The table lists bulk modulus, volume per atom, minimum optical phonon frequency and Poisson's ratio for 9 crystals that contain oxygen. All values were calculated with MACE-MPA-0 in MACE.

| crystal | bulk modulus (GPa) | volume per atom (Å³) | min. optical phonon at Γ (cm⁻¹) | Poisson's ratio |
|---|---|---|---|---|
| VWO4 (P2_1/c) | 149.2 | 11.655 | 94 | 0.2999 |
| Ba2SrTi3O9 (P3m1) | 112.0 | 13.098 | 93 | 0.2921 |
| Ba2CdO3 (Pnma) | 70.4 | 19.009 | 44 | 0.3127 |
| YInCu2O4 (P-3m1) | 112.8 | 15.253 | 41 | 0.3629 |
| Ba2O3 (I4_1md) | 57.2 | 19.552 | 26 | 0.3666 |
| Ba2RuPbO6 (P4/mmm) | 100.3 | 15.203 | -66 | 0.2604 |
| NbFeO4 (Cmmm) | 197.1 | 11.544 | -105 | 0.3097 |
| NaLaZr2O6 (Cmmm) | 148.9 | 13.939 | -123 | 0.2685 |
| SrZrAl2O6 (P4/mmm) | 181.9 | 10.315 | -211 | 0.2215 |

The table shows a tendency: a larger volume per atom goes mostly with a higher Poisson's ratio. The tendency does not always hold. For Ba2RuPbO6, the volume per atom is larger than for NbFeO4 (15.203 Å³ against 11.544 Å³), and still its Poisson's ratio is lower (0.2604 against 0.3097). The same break shows for NaLaZr2O6 against VWO4. With the larger volume per atom, 13.939 Å³ against 11.655 Å³, NaLaZr2O6 still has a Poisson's ratio that is lower, 0.2685 against 0.2999. Imaginary frequencies appear in the table as negative values. Where one occurs, the structure is not stable as given.